**Point defects in crystals that contain titanium and their calculated change in volume per atom, substitution energy and distance to the site's neighbours**

The following table summarises the change in volume per atom, substitution energy and distance to the site's neighbours of 17 point defects in crystals that contain titanium, each calculated with PET-OMat-S as implemented in UPET.

```
crystal        crystal structure                      defect  change in volume (%)  substitution energy (eV)  mean distance to neighbours (Å)
TiSiC2                      P3m1   B-doped, cell of 36 atoms                -2.003                       2.6                             1.78
Zr3TiO8                    I-42m  Nb-doped, cell of 48 atoms                -0.912                       3.0                             2.15
TiTaAl4                     Amm2  Fe-doped, cell of 36 atoms                -0.777                       0.2                             2.79
Ti2Al2RhIrRu2               I4mm  Ni-doped, cell of 32 atoms                -0.508                       1.0                             2.81
TiAg                      P4/nmm  Pd-doped, cell of 32 atoms                -0.507                      -0.8                             2.92
ZrHfTiN3                    P3m1  Na-doped, cell of 24 atoms                -0.208                       2.1                             2.34
Ti3In                   P6_3/mmc  Sn-doped, cell of 24 atoms                -0.141                      -0.7                             2.95
TiNbAl6                     C2/m  Ga-doped, cell of 24 atoms                -0.099                       0.1                             2.83
Ti                           hcp  Au-doped, cell of 36 atoms                 0.022                      -0.8                             2.92
TiTaC2                      R-3m  Nb-doped, cell of 28 atoms                 0.093                       0.3                             2.23
ZrTi3Si8                    Amm2  Al-doped, cell of 36 atoms                 0.424                       0.3                             2.71
TiPt3Si4                      Pm  Ga-doped, cell of 32 atoms                 0.631                       0.1                             2.68
TiNbSi4                     F222  Zr-doped, cell of 36 atoms                 1.053                       0.3                             2.75
TiN                    rock salt  Sb-doped, cell of 54 atoms                 1.537                       7.8                             2.14
HfTi3N4                     Cmmm  Zr-doped, cell of 32 atoms                 1.661                       0.1                             2.23
HfTi3C3N                     R3m  Bi-doped, cell of 32 atoms                 2.567                       8.1                             2.40
TiO2                      P6_222  Er-doped, cell of 27 atoms                 3.888                       1.2                             2.11
```

Looking down the table, one sees that the substitution energy mostly runs opposite to the distance to the site's neighbours: crystals with a larger distance to the site's neighbours usually have a lower substitution energy. A comparison of Ni-doped Ti2Al2RhIrRu2 with Zr-doped HfTi3N4 runs against this tendency: Ni-doped Ti2Al2RhIrRu2 has a larger distance to the site's neighbours (2.81 Å against 2.23 Å), and yet its substitution energy, 1.0 eV, is higher than the 0.1 eV of Zr-doped HfTi3N4. We consider neutral defects only, and their energies are for atoms exchanged with the pure elements.